All values below come from MACE-MPA-0 calculations in MACE 0.3.16 and give the elastic constant C12 and maximum zone-centre phonon frequency without LO shift of 7 crystals of space group Im-3m.

\begin{tabular}{lrr}
\hline
crystal & C12 (GPa) & max. phonon at Γ, no LO shift (cm⁻¹) \\
\hline
Fe5Pt3 & 229.3 & 247.6 \\
Mn3AlPt4 & 212.5 & 244.3 \\
Ta4Co7Ge6 & 140.7 & 295.4 \\
Mn3AlCo4 & 140.7 & 365.4 \\
NiCu7 & 137.6 & 249.8 \\
Ti4Al6Co7 & 132.2 & 375.5 \\
Ti4Co7Si6 & 114.0 & 414.8 \\
\hline
\end{tabular}

The highest maximum zone-centre phonon frequency without LO shift belongs to Ti4Co7Si6 (414.8 cm⁻¹), the lowest to Mn3AlPt4 (244.3 cm⁻¹). Across the table, maximum zone-centre phonon frequencies without LO shift and elastic constants C12 mostly move in opposite directions. Exceptions exist, among them Mn3AlCo4 and NiCu7. The maximum zone-centre phonon frequency without LO shift of Mn3AlCo4 is higher (365.4 cm⁻¹ versus 249.8 cm⁻¹), while its elastic constant C12 is higher (140.7 GPa versus 137.6 GPa).